**Outward shift of the neighbours and maximum atomic spin moment calculated for point defects in crystals that contain bismuth**

For 13 point defects in crystals that contain bismuth, the outward shift of the neighbours and maximum atomic spin moment are given in the following table. The values were obtained from calculations with r2SCAN in VASP 6.6.1.

| crystal | crystal structure | defect | mean outward shift of neighbours (Å) | max. spin moment of an atom (μB) |
|---|---|---|---|---|
| KMnBi | P4/nmm | Bi-on-Mn antisite, cell of 24 atoms | 0.29 | 4.287 |
| SrBi2O6 | P-31m | Sr-on-Bi antisite, cell of 27 atoms | 0.25 | 0.386 |
| BiFeO3 | R3c | Bi-on-Fe antisite, cell of 30 atoms | 0.24 | 3.981 |
| ScAl2BiO6 | R3 | Sc vacancy, cell of 39 atoms | 0.23 | 0.234 |
| ZrCoBi | half-Heusler | Zr-on-Co antisite, cell of 24 atoms | 0.17 | 1.238 |
| Li3BiO4 | P2/c | Li vacancy (site 2 of 3), cell of 31 atoms | 0.11 | 0.189 |
| NaTi2BiO6 | R3 | Na vacancy, cell of 39 atoms | 0.07 | 0.170 |
| BiSbS3 | – | Sb vacancy, sheet, cell of 19 atoms | 0.03 | 0.162 |
| NaBiF6 | Fm-3m | Na vacancy, cell of 31 atoms | 0.01 | 0.099 |
| Ba2BiSbCl2O4 | Amm2 | Bi-on-Ba antisite (site 2 of 2), cell of 30 atoms | −0.02 | 0.316 |
| BiSb3Te2Se4 | – | Bi-on-Se antisite (site 2 of 4), sheet, cell of 20 atoms | −0.02 | 0.169 |
| Na3Bi | Fm-3m | Bi vacancy, cell of 31 atoms | −0.06 | 0.011 |
| BiSI | Pnma | Bi vacancy, cell of 23 atoms | −0.99 | 0.179 |

It can be seen that outward shift of the neighbours and maximum atomic spin moment mostly rise together: the crystals with a larger outward shift of the neighbours usually have a larger maximum atomic spin moment. The trend does not hold everywhere. Compared with the Bi vacancy in BiSI, the Na vacancy in NaBiF6 has a larger outward shift of the neighbours (0.01 Å against −0.99 Å), but its maximum atomic spin moment is smaller (0.099 μB against 0.179 μB). A second case of this kind is given by the Na vacancy in NaTi2BiO6 and the Bi-on-Ba antisite in Ba2BiSbCl2O4. The outward shift of the neighbours is 0.07 Å for the Na vacancy in NaTi2BiO6 and −0.02 Å for the Bi-on-Ba antisite in Ba2BiSbCl2O4, so it is larger for the Na vacancy in NaTi2BiO6. The maximum atomic spin moment, however, is 0.170 μB for the Na vacancy in NaTi2BiO6 and 0.316 μB for the Bi-on-Ba antisite in Ba2BiSbCl2O4, which means that it is smaller for the Na vacancy in NaTi2BiO6. The smallest outward shift of the neighbours in this set, −0.99 Å, belongs to the Bi vacancy in BiSI, and the largest outward shift of the neighbours, 0.29 Å, belongs to the Bi-on-Mn antisite in KMnBi.